# Computed electron affinity, ionisation energy and minimum direct gap for films with (11-20) faces

For 9 films with (11-20) faces, the electron affinity, ionisation energy and minimum direct gap given here were obtained from vdW-DF-cx calculations carried out with VASP. Each structure entered these calculations after a prior relaxation with r2SCAN.

```json
[
  {"crystal": "InBiTe2(11-20)", "crystal structure": "R-3m", "film": "9.0 Å", "electron affinity (eV)": 4.01, "ionisation energy (eV)": 4.27, "minimum direct gap (eV)": 0.455},
  {"crystal": "Al3Ga2Sb5(11-20)", "crystal structure": "R3m", "film": "8.7 Å", "electron affinity (eV)": 4.13, "ionisation energy (eV)": 4.83, "minimum direct gap (eV)": 1.137},
  {"crystal": "Cd2SeS(11-20)", "crystal structure": "P3m1", "film": "8.4 Å", "electron affinity (eV)": 4.38, "ionisation energy (eV)": 6.04, "minimum direct gap (eV)": 1.665},
  {"crystal": "LiBC(11-20)", "crystal structure": "P6_3/mmc", "film": "8.2 Å", "electron affinity (eV)": 3.39, "ionisation energy (eV)": 4.62, "minimum direct gap (eV)": 1.252},
  {"crystal": "AlBSbN(11-20)", "crystal structure": "P3m1", "film": "3.4 Å", "electron affinity (eV)": 3.26, "ionisation energy (eV)": 4.94, "minimum direct gap (eV)": 1.686},
  {"crystal": "ZnHgTeSe(11-20)", "crystal structure": "P3m1", "film": "6.5 Å", "electron affinity (eV)": 4.29, "ionisation energy (eV)": 5.59, "minimum direct gap (eV)": 1.304},
  {"crystal": "SnPb2Se3(11-20)", "crystal structure": "P-3m1", "film": "8.6 Å", "electron affinity (eV)": 3.71, "ionisation energy (eV)": 4.49, "minimum direct gap (eV)": 0.974},
  {"crystal": "LiNbO3(11-20)", "crystal structure": "R3c", "film": "10.3 Å", "electron affinity (eV)": 3.90, "ionisation energy (eV)": 7.04, "minimum direct gap (eV)": 3.148},
  {"crystal": "InP(11-20)", "crystal structure": "wurtzite", "film": "10.4 Å", "electron affinity (eV)": 4.14, "ionisation energy (eV)": 5.37, "minimum direct gap (eV)": 1.233}
]
```

There is a general tendency for the ionisation energy to be higher in crystals whose minimum direct gap is larger. AlBSbN(11-20) and ZnHgTeSe(11-20) go against this: AlBSbN(11-20) has the larger minimum direct gap of the two (1.686 eV against 1.304 eV), yet its ionisation energy is lower (4.94 eV against 5.59 eV). The minimum direct gap is largest for LiNbO3(11-20), at 3.148 eV, and smallest for InBiTe2(11-20), at 0.455 eV.